I ran LAK calculations in VASP 6.6.1 for 13 crystals of three elements, and the table collects the resulting Fermi velocity and mean nearest-neighbour distance.

```
crystal     structure  mean Fermi velocity (×10⁵ m/s)  mean nearest-neighbour distance (Å)
ZrHfN2         P4/mmm                           10.00                                 2.29
Pd2SnBi         P-6m2                            8.37                                 2.85
ZnAuAs   half-Heusler                            7.76                                 2.71
AlCu2Pt          R-3m                            6.56                                 2.62
Ni2AgSn       Heusler                            6.26                                 2.71
Ni2CuSn       Heusler                            6.12                                 2.61
MnCo2Si       Heusler                            5.70                                 2.45
AlNi2Ag         F-43m                            5.55                                 2.60
TaNbRu2        I4/mmm                            4.20                                 2.78
CoAuAs2         P-3m1                            3.84                                 2.50
Ti2SiGe          C2/m                            3.65                                 2.63
NbCo2Ru        P4/mmm                            3.43                                 2.66
HfTaN2          P-6m2                            3.30                                 2.26
```

At the top end of the mean nearest-neighbour distance column sits Pd2SnBi with 2.85 Å. At the bottom end sits HfTaN2 with 2.26 Å. For these crystals, knowing the mean nearest-neighbour distance does not help much in guessing the Fermi velocity. The mean nearest-neighbour distance is almost identical for AlCu2Pt (2.62 Å) and Ti2SiGe (2.63 Å), while the Fermi velocity is quite different: 6.56 ×10⁵ m/s against 3.65 ×10⁵ m/s.